For 12 crystals of space group P2/m, mean nearest-neighbour distance and formation energy were calculated with PBEsol, using GPAW.

```
crystal     mean nearest-neighbour distance (Å)  formation energy (eV/atom)
TaVO5                                     1.868                       -2.46
TiTa2NbN4                                 2.155                       -1.33
Nb7MoN8                                   2.157                       -1.08
LiGaSeS                                   2.549                       -0.85
ZrTa5C6                                   2.224                       -0.74
Al6CoCu4Ir                                2.480                       -0.27
In2NiAu                                   2.657                       -0.20
Co2NiAuSn4                                2.553                       -0.18
Ge4Te2SeS                                 2.784                       -0.16
Al3Cu2Ru5                                 2.547                       -0.16
Ag3RhSn4                                  2.722                       -0.12
WMo3                                      2.712                        0.00
```

Of all crystals here, Ge4Te2SeS has the largest mean nearest-neighbour distance and TaVO5 the smallest. A larger mean nearest-neighbour distance is mostly found in crystals whose formation energy is higher. Al3Cu2Ru5 does not fit this trend. Its formation energy is higher than that of In2NiAu (-0.16 eV/atom against -0.20 eV/atom), yet its mean nearest-neighbour distance is smaller (2.547 Å against 2.657 Å). Al6CoCu4Ir and LiGaSeS likewise go against the tendency. The formation energy of Al6CoCu4Ir is higher (-0.27 eV/atom against -0.85 eV/atom), and still its mean nearest-neighbour distance is smaller (2.480 Å against 2.549 Å).